Using GPAW 26.7.0 with r2SCAN, the maximum gap near the Fermi level and substitution energy were calculated for 8 silicon-doped crystals, and the results are gathered in the table.

| crystal | crystal structure | defect | max. gap near the Fermi level (eV) | substitution energy (eV) |
|---|---|---|---|---|
| GaAlSb2 | Pm | Si-doped, cell of 24 atoms | 0.37 | 1.5 |
| GaB5As6 | Cm | Si-doped, cell of 36 atoms | 0.52 | 0.3 |
| Al5B2As5P2 | R3m | Si-doped, cell of 42 atoms | 0.78 | 1.8 |
| Ga3AlAs4 | P3m1 | Si-doped, cell of 32 atoms | 1.07 | 1.7 |
| GaAlAs2 | Cm | Si-doped, cell of 32 atoms | 1.51 | 2.1 |
| Al6AsP5 | Cm | Si-doped, cell of 36 atoms | 1.52 | 3.0 |
| AlAs | zinc blende | Si-doped, cell of 54 atoms | 1.63 | 2.5 |
| B12AsP | R3m | Si-doped, cell of 56 atoms | 2.34 | 4.2 |

Of all entries, Si-doped B12AsP shows the largest maximum gap near the Fermi level, 2.34 eV, and Si-doped GaAlSb2 the smallest, 0.37 eV. There is a general trend for the substitution energy to be higher where the maximum gap near the Fermi level is larger. Si-doped GaB5As6 does not fit this tendency: its maximum gap near the Fermi level is larger than that of Si-doped GaAlSb2 (0.52 eV against 0.37 eV), yet its substitution energy is lower (0.3 eV against 1.5 eV). On average, the maximum gap near the Fermi level comes to 0.87 eV for the 4 crystals that contain gallium and to 1.57 eV for the others.